Data brief: outward shift of the neighbours, maximum shift of a host atom and gap between filled and empty levels of point defects in crystals that contain oxygen

Using r2SCAN in VASP 6.6.1, the outward shift of the neighbours, maximum shift of a host atom and gap between filled and empty levels were calculated for 8 point defects in crystals that contain oxygen, and the results are tabulated below.

```
crystal     crystal structure                                                     defect  mean outward shift of neighbours (Å)  max. shift of a host atom (Å)  gap between filled and empty levels (eV)
HfO2                 P4_2/mnm                                O vacancy, cell of 23 atoms                                   0.0                            0.0                                     1.474
Na6BrClO2               Fm-3m                               Na vacancy, cell of 39 atoms                                   0.1                            0.2                                     0.015
SiGeSn2O8                Immm  O vacancy (next to 1 Ge, 1 Si and 1 Sn), cell of 23 atoms                                  −0.2                            0.7                                     2.176
ZrSiO4                 I4_1/a                               Zr vacancy, cell of 23 atoms                                   0.2                            0.6                                     0.000
KNbO3                     R3m                                O vacancy, cell of 34 atoms                                   0.2                            0.3                                     0.000
NaReO4                 I4_1/a                               Na vacancy, cell of 23 atoms                                   0.1                            0.1                                     0.000
MgZn5O6                  P3m1                  O vacancy (site 1 of 6), cell of 35 atoms                                  −0.1                            0.3                                     1.039
BaSr2Ti3O9              P-3m1                               Sr vacancy, cell of 29 atoms                                   0.0                            0.1                                     0.000
```

Sorting by gap between filled and empty levels does not bring the maximum shift of a host atom into any clear order. The largest maximum shift of a host atom belongs to the O vacancy in SiGeSn2O8 and the smallest maximum shift of a host atom to the O vacancy in HfO2.